**Crystals of space group P2/m that contain bromine: calculated lattice parameter c, lattice parameter b and band gap**

The table below collects the calculated lattice parameter c, lattice parameter b and band gap of 6 crystals of space group P2/m that contain bromine, obtained with PBE+D3(BJ) in GPAW.

| crystal | c (Å) | b (Å) | band gap (eV) |
|---|---|---|---|
| MgZnBr4 | 6.5447 | 3.78 | 3.32 |
| LiInI2Br2 | 6.8572 | 4.09 | 1.46 |
| CuBiI2Br2 | 7.2627 | 4.07 | 0.33 |
| GaCuBr4 | 6.4914 | 3.75 | 0.29 |
| ZrTiAs2Br2 | 6.3251 | 3.52 | 0.00 |
| ZrHfAs2Br2 | 6.4798 | 3.54 | 0.00 |

- As a rule, the lattice parameter b tends to be larger where the lattice parameter c is larger.
- Against this tendency, CuBiI2Br2 has a larger lattice parameter c than LiInI2Br2 (7.2627 Å against 6.8572 Å) but a smaller lattice parameter b (4.07 Å against 4.09 Å).
- With 7.2627 Å, CuBiI2Br2 has the largest lattice parameter c in the table, and ZrTiAs2Br2 has the smallest, at 6.3251 Å.